# A table of mean nearest-neighbour distance and minimum direct gap for crystals of space group P-4m2

Using VASP 6.6.1 with TPSS, the mean nearest-neighbour distance and minimum direct gap were calculated for 12 crystals of space group P-4m2. The table below shows what came out. The mean atomic mass is not a result of the calculations. It follows directly from the chemical formula.

```
crystal   mean nearest-neighbour distance (Å)  minimum direct gap (eV)  mean atomic mass (u)
GaAlSb2                                  2.68                      0.6                 85.06
SiGe3                                    2.44                      0.6                 61.49
GaInP2                                   2.44                      0.9                 61.62
ZrGeO4                                   1.97                      1.0                 37.98
KYMgN2                                   2.42                      1.6                 36.06
YGaN2                                    2.08                      1.6                 46.66
GaAlP2                                   2.37                      1.8                 39.66
SiC3                                     1.70                      1.9                 16.03
MgPbS2                                   2.59                      2.1                 73.91
MgZnS2                                   2.38                      2.8                 38.45
AlBN2                                    1.70                      3.1                 16.45
ZrHfN2F2                                 2.23                      3.7                 55.95
```

There is a tendency in the table: where the mean nearest-neighbour distance is larger, the mean atomic mass is usually higher as well. It is a tendency, not a strict law, so some crystals may not follow it. KYMgN2 does not follow this pattern. Its mean nearest-neighbour distance of 2.42 Å is larger than the 2.08 Å of YGaN2, yet its mean atomic mass, 36.06 u, is lower than that of YGaN2 (46.66 u). We find another exception in MgZnS2 and ZrHfN2F2. Although the mean nearest-neighbour distance is larger for MgZnS2 (2.38 Å) than for ZrHfN2F2 (2.23 Å), the mean atomic mass of MgZnS2, 38.45 u, is lower than that of ZrHfN2F2, which is 55.95 u.